## Minimum direct gap, ionisation energy and surface energy of films with (100) faces

For 9 films with (100) faces, the table gives minimum direct gap, ionisation energy and surface energy as calculated with r2SCAN in the unnamed code.

| crystal | crystal structure | film | minimum direct gap (eV) | ionisation energy (eV) | surface energy (J/m²) |
|---|---|---|---|---|---|
| YScInN3(100) | Imm2 | 10.0 Å | 0.21 | 3.82 | 2.3 |
| GaInSb2(100) | Pmn2_1 | 6.7 Å | 0.47 | 4.85 | 0.5 |
| AlInBAs3(100) | Imm2 | 3.8 Å | 0.86 | 4.69 | 0.5 |
| In3SbAsP(100) | Imm2 | 6.5 Å | 0.89 | 4.87 | 0.6 |
| TiS2(100) | Pca2_1 | 12.2 Å | 0.96 | 4.85 | 0.8 |
| SrCu2SiS4(100) | I-42m | 6.1 Å | 1.70 | 5.03 | 0.4 |
| Mg2Zn2HgSe5(100) | I-4m2 | 4.1 Å | 2.17 | 5.74 | 0.3 |
| Ba2ZrO4(100) | I4/mmm | 4.2 Å | 3.30 | 3.99 | 0.8 |
| CO2(100) | P4_12_12 | 10.2 Å | 5.91 | 9.74 | -0.5 |

- Crystals with a higher ionisation energy mostly have a lower surface energy, though not without exceptions.
- In3SbAsP(100) runs against this: its ionisation energy is higher than that of GaInSb2(100) (4.87 eV against 4.85 eV), yet its surface energy, 0.6 J/m², is higher than the 0.5 J/m² of GaInSb2(100).
- With 2.3 J/m², YScInN3(100) has the highest surface energy in the table, while CO2(100) has the lowest, -0.5 J/m².